Crystals that contain oxygen: minimum direct gaps

Below are minimum direct gaps for 14 crystals that contain oxygen. The values come from G0W0@PBE calculations run in VASP. The crystal structures were relaxed beforehand with PBEsol. No calculation went into the mean atomic mass. It is taken from the formula.

| crystal | mean atomic mass (u) | minimum direct gap (eV) |
|---|---|---|
| ZrHf2TiO8 (Pmm2) | 52 | 3.990 |
| KAlMo2O8 (P-3m1) | 32 | 6.526 |
| MgZnO2 (P4mm) | 30 | 4.712 |
| YTaO4 (P2/c) | 56 | 6.170 |
| ZnSiO3 (C2/m) | 28 | 5.151 |
| Zr3SiO8 (C2/m) | 36 | 4.061 |
| TaSbO5 (Amm2) | 55 | 3.549 |
| RbNbO3 (Amm2) | 45 | 4.344 |
| CaZnO2 (P3m1) | 34 | 3.039 |
| Sc2O3 (P-3m1) | 28 | 5.728 |
| ZrHfTi2O8 (P-4m2) | 41 | 4.163 |
| CsCaHfNbO6 (F-43m) | 54 | 3.803 |
| ZrHfO4 (P-4m2) | 56 | 6.019 |
| MgZrAl2O6 (P4/mmm) | 27 | 4.210 |

In this table, minimum direct gap and mean atomic mass show no clear relation.